For this exercise, 9 point defects in crystals that contain carbon were calculated with PBE in the unnamed code, and the table gives their distance to the site's neighbours and maximum gap near the Fermi level.

| crystal | crystal structure | defect | mean distance to neighbours (Å) | max. gap near the Fermi level (eV) |
|---|---|---|---|---|
| SiSn3C4 | P-43m | Ga-doped, cell of 32 atoms | 2.086 | 1.67 |
| SiC | P3m1 | 5% P | 1.841 | 1.57 |
| C | diamond | O-doped, cell of 54 atoms | 1.727 | 1.24 |
| Si4SnC5 | I-4m2 | In-doped, cell of 50 atoms | 2.182 | 1.04 |
| HfSiC2 | P3m1 | Ga-doped, cell of 32 atoms | 2.094 | 0.90 |
| Si3PbC4 | P3m1 | Ta-doped, cell of 32 atoms | 2.067 | 0.78 |
| HfC | P6_3mc | N-doped, cell of 32 atoms | 2.166 | 0.77 |
| SnC | P6_3mc | 16.7% Ga | 2.121 | 0.51 |
| ScAl3C3 | P6_3/mmc | Pb-doped, cell of 56 atoms | 2.249 | 0.44 |

Here the maximum gap near the Fermi level and the distance to the site's neighbours tend to move in opposite directions. Not every pair follows this. Although Ga-doped SiSn3C4 has a larger maximum gap near the Fermi level than O-doped C (1.67 eV against 1.24 eV), its distance to the site's neighbours is larger (2.086 Å against 1.727 Å). In this set, no crystal has a distance to the site's neighbours above that of Pb-doped ScAl3C3 (2.249 Å), and none has one below that of O-doped C (1.727 Å).